We calculate the minimum direct gap and electron affinity of 11 films with (100) faces with HSE06, using VASP, and collect the results below. These calculations use structures previously relaxed with r2SCAN.

```
crystal	crystal structure	film	minimum direct gap (eV)	electron affinity (eV)
Sc2O3(100)	C2/m	16.9 Å	5.529	2.018
ThSeO(100)	P4/nmm	6.0 Å	2.851	2.321
Al5As3P2(100)	I-4m2	7.9 Å	2.391	4.028
Zn2AgBO4(100)	I-42m	9.5 Å	2.142	5.137
Ge(100)	P4_32_12	5.9 Å, H-capped	2.029	3.493
AlGa4Sb5(100)	Imm2	4.3 Å	1.911	3.669
Sc2GeTe4(100)	I-4m2	5.8 Å	1.856	3.841
YScN2(100)	P4/nmm	6.7 Å	1.826	1.871
TlS(100)	I4/mcm	11.5 Å	1.814	4.338
YSc4N5(100)	I4/m	14.4 Å	1.655	2.729
SrCaSb(100)	I4/mmm	9.7 Å	0.420	2.313
```

Across the table, the minimum direct gap and the electron affinity vary without a clear connection. At 5.529 eV, the minimum direct gap of Sc2O3(100) is the largest in the set. SrCaSb(100) has the smallest, 0.420 eV.